# Maximum gap near the Fermi level and distance to the site's neighbours of point defects in crystals that contain tin

This entry collects the maximum gap near the Fermi level and distance to the site's neighbours of 11 point defects in crystals that contain tin. All values come from PBEsol calculations run in VASP.

```json
[
  {"crystal": "Zn2Sn2AsP3", "crystal structure": "C2", "defect": "16.7% S, −1% biaxial strain in the (010) plane", "max. gap near the Fermi level (eV)": 0.209, "mean distance to neighbours (Å)": 2.50},
  {"crystal": "ZnSnSe2", "crystal structure": "Pm", "defect": "Au-doped, cell of 32 atoms", "max. gap near the Fermi level (eV)": 0.256, "mean distance to neighbours (Å)": 3.19},
  {"crystal": "GeSnN2", "crystal structure": "Ima2", "defect": "In-doped, cell of 32 atoms", "max. gap near the Fermi level (eV)": 0.333, "mean distance to neighbours (Å)": 2.30},
  {"crystal": "SnSeS", "crystal structure": "–", "defect": "8.33% Cl, sheet", "max. gap near the Fermi level (eV)": 0.848, "mean distance to neighbours (Å)": 2.80},
  {"crystal": "Nb4Co4Sn3Pb", "crystal structure": "P-43m", "defect": "Al-doped, cell of 24 atoms", "max. gap near the Fermi level (eV)": 0.909, "mean distance to neighbours (Å)": 2.50},
  {"crystal": "Mg2GeSnN4", "crystal structure": "Pc", "defect": "12.5% Cu", "max. gap near the Fermi level (eV)": 0.930, "mean distance to neighbours (Å)": 2.06},
  {"crystal": "SnS2", "crystal structure": "–", "defect": "P-doped, sheet, cell of 36 atoms", "max. gap near the Fermi level (eV)": 0.952, "mean distance to neighbours (Å)": 2.56},
  {"crystal": "GeSn3O8", "crystal structure": "Immm", "defect": "In-doped, cell of 24 atoms", "max. gap near the Fermi level (eV)": 1.010, "mean distance to neighbours (Å)": 2.13},
  {"crystal": "GeSnO4", "crystal structure": "Cmmm", "defect": "Hf-doped, cell of 24 atoms", "max. gap near the Fermi level (eV)": 1.287, "mean distance to neighbours (Å)": 2.06},
  {"crystal": "Si3SnC4", "crystal structure": "P-43m", "defect": "Al-doped, cell of 32 atoms", "max. gap near the Fermi level (eV)": 1.584, "mean distance to neighbours (Å)": 1.99},
  {"crystal": "Zn2SiSnO6", "crystal structure": "P2_1/c", "defect": "Ge-doped, cell of 40 atoms", "max. gap near the Fermi level (eV)": 1.957, "mean distance to neighbours (Å)": 1.89}
]
```

The distance to the site's neighbours ranges from 1.89 Å for Ge-doped Zn2SiSnO6 to 3.19 Å for Au-doped ZnSnSe2. There is a broad tendency for the distance to the site's neighbours to move opposite to the maximum gap near the Fermi level, so that a larger maximum gap near the Fermi level mostly comes with a smaller distance to the site's neighbours. Not every pair follows it, however. For P-doped SnS2 the maximum gap near the Fermi level is 0.952 eV and for In-doped GeSnN2 it is 0.333 eV, so P-doped SnS2 has the larger maximum gap near the Fermi level, but its distance to the site's neighbours of 2.56 Å is larger than the 2.30 Å found for In-doped GeSnN2. A mean distance to the site's neighbours of 2.03 Å is found for the 3 crystals that contain oxygen, compared with 2.49 Å for all other entries.